Below are calculated ionisation energy, band gap and electron affinity for 6 films with (110) faces. The values come from PBEsol calculations run in SIESTA. Geometries were taken from a prior relaxation with HSE06.

| crystal | crystal structure | film | ionisation energy (eV) | band gap (eV) | electron affinity (eV) |
|---|---|---|---|---|---|
| ZnCN2(110) | I-42d | 12.4 Å | 6.0 | 3.4 | 2.6 |
| MgZnSe2(110) | I-42d | 6.2 Å | 5.9 | 2.5 | 3.4 |
| HfCu2Se3(110) | C2/m | 11.2 Å | 5.4 | 0.9 | 4.5 |
| AlWO4(110) | C2/m | 14.5 Å | 5.3 | 0.8 | 4.6 |
| Cu2SiS3(110) | Cmc2_1 | 16.3 Å | 5.3 | 1.5 | 3.8 |
| Mg3BN3(110) | P4/mmm | 8.7 Å | 3.8 | 0.7 | 3.1 |

ZnCN2(110) has the highest ionisation energy in the table (6.0 eV), and Mg3BN3(110) has the lowest ionisation energy (3.8 eV). A larger band gap mostly goes with a higher ionisation energy. Cu2SiS3(110) and HfCu2Se3(110) do not follow this: Cu2SiS3(110) has the larger band gap (1.5 eV against 0.9 eV), but its ionisation energy is lower (5.3 eV against 5.4 eV).